Below we give the mean nearest-neighbour distance, density and formation energy for 14 crystals of space group P2, as calculated with PBE in the unnamed code. Unlike the other columns, the mean atomic mass is not a calculated result. It follows from the formula alone.

```
crystal        mean atomic mass (u)  mean nearest-neighbour distance (Å)  density (g/cm³)  formation energy (eV/atom)
ZrHfTi2S8                      51.8                                 2.39            4.098                      -1.313
Al2Ga2SbAs2P                   62.0                                 2.47            4.220                      -0.343
GeSnO4                         42.6                                 1.83            4.362                      -1.453
NbAl4Mo                        49.5                                 2.66            5.066                      -0.151
GeSnBi2Sb2S8                   79.2                                 2.63            5.074                      -0.228
In3Cu5O4                       60.5                                 1.98            5.798                      -0.439
Y2Sc2AlIn3N8                   47.0                                 2.23            6.166                      -0.808
TaNbAl4                        63.6                                 2.69            6.260                      -0.102
GeSnBi2Sb2Te8                 133.8                                 2.94            6.350                      -0.088
TaNbVSi6                       54.8                                 2.53            6.444                      -0.490
In3Ag5O4                       79.0                                 2.14            6.614                      -0.274
TaNbMoSi6                      59.8                                 2.56            6.937                      -0.491
Co2NiCu3Ir2                    94.0                                 2.55           12.596                       0.105
NiCu3Ir4                      127.3                                 2.58           15.885                       0.111
```

Of all entries, GeSnBi2Sb2Te8 shows the largest mean nearest-neighbour distance, at 2.94 Å, while GeSnO4 shows the smallest mean nearest-neighbour distance, at 1.83 Å. A higher formation energy mostly goes with a larger mean nearest-neighbour distance in this set. Compared with TaNbMoSi6, In3Ag5O4 has a higher formation energy (-0.274 eV/atom against -0.491 eV/atom), yet a smaller mean nearest-neighbour distance (2.14 Å against 2.56 Å), contrary to the trend. As is usual for PBE, the calculated volumes are slightly too large and the densities correspondingly slightly too low. Whether all of these crystals can be prepared remains open from such calculations, since some exist only on paper.